Here I have collected work function and density of states near the Fermi level for 19 films that contain nitrogen. All values were calculated with PBE, using SIESTA. The crystal structures had been relaxed with PBEsol before these calculations.

\begin{tabular}{lrrrr}
\hline
crystal & crystal structure & film & work function (eV) & DOS within 0.2 eV of the Fermi level (states/eV per atom) \\
\hline
Hf3C2N(001) & Immm & 19.4 Å & 3.36 & 0.2 \\
TaMoCN(11-20) & P-6m2 & 7.2 Å & 3.41 & 0.4 \\
ZrHfCN(11-20) & R3m & 9.7 Å & 2.79 & 0.4 \\
TaMoN2(11-20) & P3m1 & 6.1 Å & 3.58 & 0.4 \\
ZrTi2N3(110) & I4/mmm & 6.5 Å & 2.39 & 0.4 \\
Zr2HfN3(110) & I4/mmm & 4.5 Å & 1.78 & 0.4 \\
NbMoN2(11-20) & P-6m2 & 7.3 Å & 3.76 & 0.4 \\
ZrTi3N4(110) & P4/mmm & 10.8 Å & 2.47 & 0.4 \\
Nb2CN(001) & Pmmn & 18.8 Å & 3.19 & 0.4 \\
Nb2CrCN2(001) & Immm & 18.4 Å & 3.11 & 0.5 \\
Ti3Nb2N5(110) & I4/mmm & 6.4 Å & 2.74 & 0.5 \\
Hf5NbN6(100) & C2/m & 9.5 Å & 3.08 & 0.5 \\
ZrNbN2(11-20) & P-6m2 & 9.1 Å & 3.22 & 0.6 \\
Ta2Nb3CN4(110) & I4/mmm & 4.4 Å & 2.94 & 0.6 \\
TaWN2(11-20) & P-6m2 & 5.8 Å & 4.12 & 0.6 \\
Hf2Ti3N5(001) & Immm & 7.6 Å & 3.00 & 0.6 \\
Ta2Mo2CN(100) & I-4m2 & 6.5 Å & 3.70 & 0.8 \\
MoN(10-10) & NiAs type & 7.5 Å & 3.71 & 0.9 \\
ZrHf3CN(010) & Amm2 & 3.8 Å & 3.14 & 0.9 \\
\hline
\end{tabular}

Across these crystals, the work function does not follow the density of states near the Fermi level in any obvious way. Averaged over the 6 crystals that contain zirconium, the work function is 2.63 eV. For the rest it is 3.36 eV. Of all entries, TaWN2(11-20) shows the largest work function (4.12 eV) and Zr2HfN3(110) the smallest (1.78 eV).